Calculations with PBE in FLEUR supplied the degree of spin polarisation near the Fermi level, Fermi velocity and net spin moment per atom shown here for 7 crystals of the Cu3Au type. Structures used here were relaxed beforehand with PBEsol. The mean atomic mass needs no calculation beyond the formula itself.

```
crystal	degree of spin polarisation (%)	mean Fermi velocity (×10⁵ m/s)	net moment per atom (μB)	mean atomic mass (u)
TmMg3	79	1.23	0.311	60.46
AlCo3	79	1.63	0.952	50.95
Fe3Si	54	2.25	1.533	48.91
CoCu3	70	2.29	0.307	62.39
CoAu3	71	2.69	0.434	162.46
GdPt3	3	4.17	1.760	185.62
MnZn3	16	4.84	0.596	62.77
```

At 4.84 ×10⁵ m/s, the Fermi velocity of MnZn3 is the highest listed. TmMg3 sits at the other end with 1.23 ×10⁵ m/s. Sorting by Fermi velocity shows a tendency: the higher the Fermi velocity, the lower the degree of spin polarisation near the Fermi level, with some departures. CoAu3 and Fe3Si run against this tendency: CoAu3 has the higher Fermi velocity of the two (2.69 ×10⁵ m/s against 2.25 ×10⁵ m/s), yet its degree of spin polarisation near the Fermi level is higher (71 % against 54 %).